Films that contain potassium: calculated mean nearest-neighbour distance, work function and band gap

The following table summarises the mean nearest-neighbour distance, work function and band gap obtained so far for 13 films that contain potassium. Every value comes from a calculation with PBEsol, run in Quantum ESPRESSO 7.5.

| crystal | crystal structure | film | mean nearest-neighbour distance (Å) | work function (eV) | band gap (eV) |
|---|---|---|---|---|---|
| Cs2K(001) | – | 8 Å, Cs at the surface | 4.95 | 2.002 | 0.0 |
| K2Au3(100) | Immm | 7.3 Å | 2.94 | 3.231 | 0.0 |
| KBaSr2(010) | – | 13 Å, K at the surface | 4.08 | 2.368 | 0.0 |
| KLi2(001) | – | 8 Å, Li at the surface | 3.25 | 2.757 | 0.0 |
| KMo3Te3(0001) | P6_3/m | 11.4 Å | 2.80 | 4.406 | 0.0 |
| KTiSe2(11-20) | R3m | 5.6 Å | 2.66 | 3.236 | 0.0 |
| KLaNb2O6(100) | I-42m | 8.5 Å | 2.07 | 2.951 | 0.0 |
| K2MoCl6(111) | Fm-3m | 5.6 Å | 2.55 | 5.128 | 0.0 |
| KNi2Se2(101) | I4/mmm | 11.1 Å | 2.48 | 4.276 | 0.0 |
| CsK3(110) | P4/mmm | 7.6 Å | 4.49 | 2.202 | 0.0 |
| K5Sr2As3(100) | I4/mmm | 8.1 Å | 3.24 | 2.470 | 0.0 |
| KPtS6I(11-20) | P312 | 9.2 Å | 2.36 | 5.169 | 0.0 |
| K2Cu2Au(100) | – | 7 Å, Cu at the surface | 2.81 | 2.694 | 0.0 |

The mean nearest-neighbour distance ranges from 2.07 Å for KLaNb2O6(100) up to 4.95 Å for Cs2K(001). There is a general tendency for the mean nearest-neighbour distance to be smaller where the work function is larger, even if not every crystal follows it. Against this trend, KMo3Te3(0001) combines a larger work function than KLaNb2O6(100) (4.406 eV versus 2.951 eV) with a mean nearest-neighbour distance that is larger (2.80 Å versus 2.07 Å).